Calculations with r2SCAN in the unnamed code give the maximum zone-centre phonon frequency without LO shift, band gap and minimum optical phonon frequency listed below for 15 crystals of space group P3m1 that contain sulfur.

```json
[
  {"crystal": "Mg8Se3S5", "max. phonon at Γ, no LO shift (cm⁻¹)": 415.2, "band gap (eV)": 3.383, "min. optical phonon at Γ (cm⁻¹)": 29},
  {"crystal": "Mg2Zn2SeS3", "max. phonon at Γ, no LO shift (cm⁻¹)": 401.5, "band gap (eV)": 2.446, "min. optical phonon at Γ (cm⁻¹)": 47},
  {"crystal": "Zn3Se2S", "max. phonon at Γ, no LO shift (cm⁻¹)": 331.4, "band gap (eV)": 1.972, "min. optical phonon at Γ (cm⁻¹)": 35},
  {"crystal": "ZnCuS2", "max. phonon at Γ, no LO shift (cm⁻¹)": 326.7, "band gap (eV)": 0.000, "min. optical phonon at Γ (cm⁻¹)": 73},
  {"crystal": "Zn3TeSeS", "max. phonon at Γ, no LO shift (cm⁻¹)": 325.7, "band gap (eV)": 0.782, "min. optical phonon at Γ (cm⁻¹)": 32},
  {"crystal": "ZnCd3S4", "max. phonon at Γ, no LO shift (cm⁻¹)": 325.4, "band gap (eV)": 1.717, "min. optical phonon at Γ (cm⁻¹)": 35},
  {"crystal": "Zn6Te3Se2S", "max. phonon at Γ, no LO shift (cm⁻¹)": 312.4, "band gap (eV)": 0.952, "min. optical phonon at Γ (cm⁻¹)": 29},
  {"crystal": "Zn2Cd2TeSe2S", "max. phonon at Γ, no LO shift (cm⁻¹)": 307.0, "band gap (eV)": 0.275, "min. optical phonon at Γ (cm⁻¹)": 28},
  {"crystal": "Zn3Te2S", "max. phonon at Γ, no LO shift (cm⁻¹)": 301.4, "band gap (eV)": 0.862, "min. optical phonon at Γ (cm⁻¹)": 40},
  {"crystal": "Hg6SeS5", "max. phonon at Γ, no LO shift (cm⁻¹)": 279.0, "band gap (eV)": 0.000, "min. optical phonon at Γ (cm⁻¹)": 15},
  {"crystal": "Hg4SeS3", "max. phonon at Γ, no LO shift (cm⁻¹)": 274.0, "band gap (eV)": 0.000, "min. optical phonon at Γ (cm⁻¹)": 18},
  {"crystal": "Hg3TeS2", "max. phonon at Γ, no LO shift (cm⁻¹)": 268.0, "band gap (eV)": 0.000, "min. optical phonon at Γ (cm⁻¹)": 14},
  {"crystal": "Hg2SeS", "max. phonon at Γ, no LO shift (cm⁻¹)": 267.9, "band gap (eV)": 0.000, "min. optical phonon at Γ (cm⁻¹)": 18},
  {"crystal": "Hg4TeSe2S", "max. phonon at Γ, no LO shift (cm⁻¹)": 247.3, "band gap (eV)": 0.000, "min. optical phonon at Γ (cm⁻¹)": 15},
  {"crystal": "Hg6Te3Se2S", "max. phonon at Γ, no LO shift (cm⁻¹)": 237.8, "band gap (eV)": 0.000, "min. optical phonon at Γ (cm⁻¹)": 13}
]
```

Although the maximum zone-centre phonon frequency without LO shift of Zn3Se2S (331.4 cm⁻¹) is close to that of ZnCuS2 (326.7 cm⁻¹), their band gap differs clearly: 1.972 eV against 0.000 eV. As a general tendency, the band gap is larger where the maximum zone-centre phonon frequency without LO shift is higher.

The tendency does not hold for every pair. For ZnCuS2, the maximum zone-centre phonon frequency without LO shift is higher than for Zn3Te2S (326.7 cm⁻¹ and 301.4 cm⁻¹), but the band gap is smaller (0.000 eV and 0.862 eV). Among the crystals listed, 6 contain mercury. Their mean band gap is 0.000 eV, compared with 1.377 eV for the rest.

These calculations say nothing about whether each crystal can be made. Some of them exist only on paper.